## Lattice parameter a and density calculated for crystals of space group P4/nmm

For 13 crystals of space group P4/nmm, we calculated the lattice parameter a and density with revPBE+D3(BJ), using CP2K 2026.2. The results are collected in the table below.

```
crystal,a (Å),density (g/cm³)
CsLiBr2,5.1815,3.706
CsLiBrCl,5.1072,3.352
CsLiCl2,4.9164,3.030
RbAgO,4.8281,4.466
RbKO,4.6889,3.143
RbNaO,4.5916,3.045
SrAg2As2,4.3328,7.084
SrSbSe2F,4.0914,5.426
ZnSe,4.0776,5.882
BiIO,4.0176,8.133
SnPbO2,3.9627,7.910
BiClO,3.9364,7.732
SnO,3.8730,6.371
```

Crystals with a larger lattice parameter a tend to have a lower density, although the trend is not strict. Compared with RbNaO, CsLiBr2 has a larger lattice parameter a (5.1815 Å versus 4.5916 Å) but a density that is higher (3.706 g/cm³ versus 3.045 g/cm³), contrary to the general tendency. The tendency likewise fails for BiIO and SnO. At 4.0176 Å, the lattice parameter a of BiIO is larger than the 3.8730 Å of SnO, while its density, at 8.133 g/cm³, is higher than that of SnO (6.371 g/cm³). The 3 crystals that contain lithium have a mean density of 3.363 g/cm³, the others one of 5.919 g/cm³. Of all entries, BiIO shows the highest density and CsLiCl2 the lowest, at 8.133 g/cm³ and 3.030 g/cm³ respectively.